Comparison of transverse speed of sound, volume per atom and shear modulus across crystals of four elements

Listed below are the transverse speed of sound, volume per atom and shear modulus of 11 crystals of four elements. None of the values is taken from experiment: each was calculated with PET-OMat-S, with UPET 0.3.1 used for the runs.

| crystal | structure | transverse speed of sound (km/s) | volume per atom (Å³) | shear modulus (GPa) |
|---|---|---|---|---|
| MgCuSeS | Pmm2 | 1.679 | 22.04 | 11 |
| Li2InPTe | P4/mmm | 1.900 | 21.95 | 16 |
| GaIn2As2P | Immm | 1.971 | 21.61 | 24 |
| Al4NiPt2Ru | Cmmm | 2.543 | 13.69 | 64 |
| CoCu2SnS4 | C2 | 2.551 | 19.76 | 30 |
| AlCuIrRu | P4mm | 2.576 | 13.46 | 79 |
| Fe3NiPdPt | Pmm2 | 2.637 | 13.04 | 78 |
| V2Co4Si3Ge | Amm2 | 2.731 | 12.80 | 48 |
| PtIrRuMo3 | Amm2 | 2.773 | 15.05 | 110 |
| WMoN3F3 | Cm | 2.989 | 16.06 | 44 |
| YZnFeO4 | R3m | 3.353 | 12.90 | 57 |

Of the crystals listed, PtIrRuMo3 has the highest shear modulus (110 GPa), while MgCuSeS has the lowest shear modulus (11 GPa). As a rule, though not without exceptions, the volume per atom is smaller for those crystals whose shear modulus is higher. Exceptions do occur. For PtIrRuMo3, a shear modulus of 110 GPa is found together with a volume per atom of 15.05 Å³, and for V2Co4Si3Ge, a shear modulus of 48 GPa together with a volume per atom of 12.80 Å³. Thus PtIrRuMo3 has the higher shear modulus, but its volume per atom is larger. For the 3 crystals that contain ruthenium, the shear modulus averages 84 GPa. The remaining crystals average 38 GPa.